Set out below are the surface energy and mean nearest-neighbour distance of 15 films that contain copper. Every value was calculated with UPET, using PET-OMat-S.

| crystal | crystal structure | film | surface energy (J/m²) | mean nearest-neighbour distance (Å) |
|---|---|---|---|---|
| LaCuO2(11-20) | R-3m | 9.6 Å | 0.712 | 1.9404 |
| Ba2CuO3(001) | Immm | 6.5 Å | 0.369 | 2.2190 |
| NiCu2(111) | fluorite | 9.5 Å | 1.178 | 2.3265 |
| Mg2InCuS4(100) | I-42m | 5.6 Å | 0.914 | 2.4029 |
| FeCu4(10-11) | R-3m | 4.4 Å | 1.750 | 2.4370 |
| AlCo2Cu2(001) | I4/mmm | 21.9 Å | 1.611 | 2.4554 |
| CoCu2Ag(11-20) | P3m1 | 7.8 Å | 1.172 | 2.4725 |
| Al2Cu(10-10) | CdI2 type | 10.0 Å | 1.024 | 2.5100 |
| NiCuSb2(10-10) | P-3m1 | 7.0 Å | 0.669 | 2.5137 |
| MnCu(11-20) | R-3m | 6.4 Å | 1.744 | 2.5358 |
| Ni2CuSn(100) | Ama2 | 6.4 Å | 1.195 | 2.5651 |
| Cu3SbTe4(100) | I-42m | 9.0 Å | 0.416 | 2.5774 |
| Ga2Cu(001) | P4/mmm | 5.8 Å | 0.762 | 2.6458 |
| Hf2Cu(100) | I4/mmm | 7.8 Å | 1.944 | 2.7571 |
| Th2Cu(101) | I4/mcm | 8.9 Å | 1.062 | 2.8891 |

The extremes of mean nearest-neighbour distance are found in Th2Cu(101) (2.8891 Å) and LaCuO2(11-20) (1.9404 Å). One looks in vain here for a systematic link between the mean nearest-neighbour distance and the surface energy. Al2Cu(10-10) and MnCu(11-20) have almost the same mean nearest-neighbour distance (2.5100 Å and 2.5358 Å), but clearly different surface energies: 1.024 J/m² and 1.744 J/m².